Calculated band gap, volume per atom and formation energy for crystals of space group Imm2

The table lists band gap, volume per atom and formation energy for 7 crystals of space group Imm2, all calculated with r2SCAN in the unnamed plane-wave code.

\begin{tabular}{lrrr}
\hline
crystal & band gap (eV) & volume per atom (Å³) & formation energy (eV/atom) \\
\hline
ZrSiGe2O8 & 3.0 & 9.79 & -2.425 \\
MgZnHgTe3 & 1.1 & 32.53 & -0.589 \\
Cd4HgSe5 & 0.6 & 28.98 & -0.659 \\
Nb2Si3C5 & 0.0 & 11.88 & 0.066 \\
Al5CoPd3 & 0.0 & 14.00 & -0.595 \\
SnGeSiC & 0.0 & 17.93 & 0.424 \\
AlIn3P2N2 & 0.0 & 19.11 & -0.243 \\
\hline
\end{tabular}

No clear relation between formation energy and volume per atom was found in this table. At the top of the range in volume per atom stood MgZnHgTe3 with 32.53 Å³, and at the bottom ZrSiGe2O8 with 9.79 Å³.